### A table of films that contain silicon with their surface energy and density of states at the Fermi level

Using the unnamed code with r2SCAN, the surface energy and density of states at the Fermi level were calculated for each of 8 films that contain silicon, and the table records the results.

<table>
<tr><th>crystal</th><th>crystal structure</th><th>film</th><th>surface energy (J/m²)</th><th>DOS at the Fermi level (states/eV per atom)</th></tr>
<tr><td>Si9Pb(11-20)</td><td>R3m</td><td>7.9 Å</td><td>1.327</td><td>0.25</td></tr>
<tr><td>NiPtSiGe(010)</td><td>Pmn2_1</td><td>10.8 Å</td><td>1.561</td><td>0.32</td></tr>
<tr><td>Co2NiSi6(100)</td><td>I4/mmm</td><td>3.8 Å</td><td>1.740</td><td>0.44</td></tr>
<tr><td>CoSi2(111)</td><td>fluorite</td><td>9.3 Å</td><td>1.744</td><td>0.67</td></tr>
<tr><td>NbSiC2(11-20)</td><td>R3m</td><td>9.6 Å</td><td>1.782</td><td>0.29</td></tr>
<tr><td>TiSi2(010)</td><td>Immm</td><td>8.5 Å</td><td>1.861</td><td>0.30</td></tr>
<tr><td>NiPtSi2(010)</td><td>Pmn2_1</td><td>16.2 Å</td><td>1.930</td><td>0.40</td></tr>
<tr><td>MoSi2(110)</td><td>I4/mmm</td><td>9.0 Å</td><td>2.280</td><td>0.29</td></tr>
</table>

In this set, the density of states at the Fermi level ranged from 0.25 states/eV per atom for Si9Pb(11-20) to 0.67 states/eV per atom for CoSi2(111). Comparing the columns for surface energy and density of states at the Fermi level revealed no clear tendency in either direction.